**Mean nearest-neighbour distance, formation energy and density of crystals that contain aluminium**

For 14 crystals that contain aluminium I computed the mean nearest-neighbour distance, formation energy and density using MACE-MPA-0 as implemented in MACE 0.3.16. The values are collected below. I did not calculate the mean atomic mass. It comes from the chemical formula alone.

```
crystal        structure  mean atomic mass (u)  mean nearest-neighbour distance (Å)  formation energy (eV/atom)  density (g/cm³)
BaCaAl4Si2Pb2       P3m1                    76                                 2.71                      −0.157             4.83
Al3In2As5             C2                    69                                 2.51                      −0.376             4.44
TaAlO4               P-1                    45                                 1.86                      −3.101             6.22
ScAl2BN4            P3m1                    21                                 1.80                      −1.089             3.30
AlIn3Cd2O8          R-3m                    52                                 2.08                      −1.824             6.37
Al7Cu               Pmmm                    32                                 2.75                      −0.017             3.32
Al4Sb3As3P4          R3m                    59                                 2.48                      −0.178             3.77
CaHfAl2O6           Imm2                    37                                 1.95                      −3.255             5.99
Ta3Al               R-3m                   142                                 2.82                      −0.081            13.63
Al2Tl2CoAu          R-3m                   120                                 2.59                      −0.030             9.26
TiAl           CsCl type                    37                                 2.77                      −0.265             3.80
AlGa7P8             P3m1                    48                                 2.39                      −0.450             3.77
Al2NiPt             P2_1                    77                                 2.48                      −0.840             9.36
Al3Ge2            P4/mbm                    45                                 2.71                       0.164             4.21
```

Ta3Al has the largest mean nearest-neighbour distance in the table, 2.82 Å, and ScAl2BN4 the smallest, 1.80 Å. There is a tendency for the formation energy to be higher in crystals whose mean nearest-neighbour distance is larger, but it does not hold for every pair. An exception I find is TiAl, whose mean nearest-neighbour distance (2.77 Å) is larger than that of Al2Tl2CoAu (2.59 Å) while its formation energy (−0.265 eV/atom) is lower than that of Al2Tl2CoAu (−0.030 eV/atom). I see the same kind of exception for Ta3Al and Al3Ge2. With 2.82 Å, Ta3Al has a larger mean nearest-neighbour distance than Al3Ge2 with 2.71 Å, but its formation energy of −0.081 eV/atom is lower than the 0.164 eV/atom of Al3Ge2.